Listed below are 17 crystals of space group R-3m together with their mean nearest-neighbour distance, formation energy and density of states near the Fermi level, as obtained from calculations with PBE in VASP. The mean atomic mass is obtained from the formula of each compound and is therefore not an outcome of the calculations.

```
crystal    mean atomic mass (u)  mean nearest-neighbour distance (Å)  formation energy (eV/atom)  DOS within 0.2 eV of the Fermi level (states/eV per atom)
ZnP3                         40                               2.2862                      0.0411                                                      0.500
NbCrC2                       42                               2.1353                     -0.2179                                                      0.523
NiCu3                        62                               2.5267                      0.0033                                                      0.532
TaNb3C4                      63                               2.2368                     -0.6285                                                      0.381
TiWN2                        65                               2.1325                     -0.8108                                                      0.545
Al2Cu3Ru3                    68                               2.5743                     -0.0536                                                      0.682
Al2Cu3Ag3                    71                               2.5686                     -0.0447                                                      0.275
MgSiSb2                      74                               2.8525                      0.0720                                                      0.550
FeRu                         78                               2.6053                      0.1697                                                      1.211
Sn4P3                        81                               2.7331                     -0.0378                                                      0.317
Hf4VC5                       82                               2.2673                     -0.8563                                                      0.285
Hf2CO                        96                               2.2750                     -1.7944                                                      0.261
RuMo                         99                               2.7551                      0.1299                                                      1.053
In2Ag                       113                               3.0754                      0.0536                                                      0.399
Ag4PbSb2                    126                               2.9351                      0.0237                                                      0.231
AuPd3                       129                               2.7965                     -0.0125                                                      1.652
CdAu4                       180                               2.9379                     -0.0277                                                      0.301
```

Ordering the crystals by formation energy shows that the mean nearest-neighbour distance mostly follows. Those with a higher formation energy usually have a larger mean nearest-neighbour distance. The trend does not hold for all pairs. The formation energy of FeRu is higher than that of CdAu4 (0.1697 eV/atom against -0.0277 eV/atom), but its mean nearest-neighbour distance is smaller (2.6053 Å against 2.9379 Å). The highest formation energy in the table belongs to FeRu (0.1697 eV/atom), whereas the lowest formation energy is found for Hf2CO (-1.7944 eV/atom). Averaged over the 4 crystals that contain carbon, the formation energy is -0.8743 eV/atom. The average for the other crystals is -0.0380 eV/atom.